## Computed outward shift of the neighbours and maximum gap near the Fermi level for phosphorus vacancies in crystals that contain phosphorus

We calculated the outward shift of the neighbours and maximum gap near the Fermi level of 11 phosphorus vacancies in crystals that contain phosphorus. The calculations used PBE and were run in GPAW 26.7.0.

```
crystal     crystal structure                                            defect  mean outward shift of neighbours (Å)  max. gap near the Fermi level (eV)
AlBP2                      Pm         P vacancy (site 4 of 6), cell of 23 atoms                                  0.28                               0.752
BP                   wurtzite                       P vacancy, cell of 35 atoms                                  0.14                               0.765
B6P                      R-3m                       P vacancy, cell of 27 atoms                                  0.04                               0.397
LiBeP                  P4/nmm                       P vacancy, cell of 47 atoms                                 -0.01                               1.192
SiGe5AsP5                   –  P vacancy (site 2 of 5), sheet, cell of 35 atoms                                 -0.10                               0.552
Al2In4AsP5                 Pm         P vacancy (site 2 of 5), cell of 23 atoms                                 -0.11                               0.284
GeP                         –  P vacancy (site 3 of 3), sheet, cell of 35 atoms                                 -0.15                               0.562
Al2AsP                    R3m                       P vacancy, cell of 27 atoms                                 -0.17                               0.945
Al2PN                     R3m                       P vacancy, cell of 27 atoms                                 -0.23                               0.377
BPO4                      I-4                       P vacancy, cell of 29 atoms                                 -0.24                               4.583
Si2P2O                 Cmc2_1                       P vacancy, cell of 29 atoms                                 -0.36                               0.810
```

Here the outward shift of the neighbours and the maximum gap near the Fermi level seem unrelated. Neither tracks the other in a clear way. The 4 crystals that contain boron have a mean outward shift of the neighbours of 0.06 Å. The others have a mean of -0.16 Å. Of all crystals in the table, the P vacancy in AlBP2 has the largest outward shift of the neighbours and the P vacancy in Si2P2O the smallest.